**Table of mean nearest-neighbour distance, elastic constant C11 and elastic constant C44 for crystals that contain calcium**

We ran PET-OMat-S calculations in UPET 0.3.1 for 8 crystals that contain calcium. The table shows the resulting mean nearest-neighbour distance, elastic constant C11 and elastic constant C44.

| crystal | structure | mean nearest-neighbour distance (Å) | C11 (GPa) | C44 (GPa) |
|---|---|---|---|---|
| CaCdO2 | P-4m2 | 2.247 | 124 | 29.47 |
| CaClF | P4/nmm | 2.579 | 96 | 27.81 |
| CaHfNi10 | P6/mmm | 2.461 | 251 | 71.27 |
| CaSn3 | Cu3Au type | 3.375 | 52 | 20.70 |
| Ca2Hg3Ge | R-3m | 3.137 | 73 | 14.31 |
| SrCaCo2O4 | P4/mmm | 2.137 | 194 | 34.46 |
| Ca3FeCu2O6 | P4/mmm | 2.089 | 243 | 31.00 |
| CaCdFe4O8 | R3m | 2.019 | 207 | 40.11 |

- As a rule, a higher elastic constant C11 comes with a smaller mean nearest-neighbour distance. There may be exceptions.
- Compare CaHfNi10 (elastic constant C11 251 GPa, mean nearest-neighbour distance 2.461 Å) with SrCaCo2O4 (elastic constant C11 194 GPa, mean nearest-neighbour distance 2.137 Å). CaHfNi10 has the higher elastic constant C11, yet the larger mean nearest-neighbour distance.
- The mean nearest-neighbour distance is largest for CaSn3 (3.375 Å) and smallest for CaCdFe4O8 (2.019 Å).